The table lists distance to the site's neighbours and substitution energy for 11 point defects in crystals that contain niobium, all calculated with PBE in VASP.

```
crystal     crystal structure                                                             defect  mean distance to neighbours (Å)  substitution energy (eV)
Hf2TaNbN4                P3m1                                         Sb-doped, cell of 32 atoms                           2.4081                      5.35
Li2TaNbO6                 R-3                                         Mo-doped, cell of 40 atoms                           1.9605                      3.65
Ta3NbC4                 P-6m2                                         Cl-doped, cell of 32 atoms                           2.5775                      3.12
Ba3SrNb2O9              P-3m1                                         Ti-doped, cell of 30 atoms                           1.8466                      1.59
NbAl3Pt2               Pmc2_1                                         Cu-doped, cell of 24 atoms                           2.7428                      1.27
NbSi3C4                  P3m1                                          B-doped, cell of 32 atoms                           1.9929                      1.13
NbAlO4                   Cmmm  Ti-doped, +2% biaxial strain in the (001) plane, cell of 24 atoms                           1.9876                      0.81
HfNb3C4                  R-3m                                         Ti-doped, cell of 32 atoms                           2.2418                      0.32
LiNbO3                    R3c                                         Mg-doped, cell of 40 atoms                           2.1211                      0.08
TaNbAsP                    Pc                                         Hf-doped, cell of 32 atoms                           2.6240                     −0.25
HfTaNbC3                 P3m1                                         Zr-doped, cell of 24 atoms                           2.3010                     −0.68
```

The largest distance to the site's neighbours in the table is that of Cu-doped NbAl3Pt2 (2.7428 Å), the smallest that of Ti-doped Ba3SrNb2O9 (1.8466 Å). Plotted against the substitution energy, the distance to the site's neighbours would show no clear pattern for these entries. Averaged over the 4 crystals that contain oxygen, the distance to the site's neighbours is 1.9789 Å. The remaining crystals average 2.4126 Å.

All defects here are neutral, and their energies are for exchange of atoms with the pure elements.